This table holds calculated maximum atomic spin moment and Fermi velocity for 12 crystals of two elements, obtained with PBE in VASP 6.6.1.

```
crystal             max. spin moment of an atom (μB)  mean Fermi velocity (×10⁵ m/s)
EuGe2 (P6/mmm)                                 6.509                           3.152
ErSb (rock salt)                               2.557                           0.791
MnPd (R-3m)                                    3.767                           4.902
MnCo3 (Pmmm)                                   1.480                           1.991
Co3W (Cu3Au type)                              0.317                           2.402
CaEu (WC type)                                 6.713                           2.318
AlNi3 (Cu3Au type)                             0.257                           2.405
MnW (Cmmm)                                     1.599                           4.596
Fe2Ni (I4/mmm)                                 2.530                           3.601
NiPt (C2/m)                                    0.758                           2.592
MnW3 (R-3m)                                    1.693                           4.352
Fe3Sb (Cu3Au type)                             2.533                           3.210
```

We saw no clear link between the maximum atomic spin moment and the Fermi velocity of these crystals. The mean Fermi velocity was 3.960 ×10⁵ m/s for the 4 crystals that contain manganese, against 2.559 ×10⁵ m/s for the rest.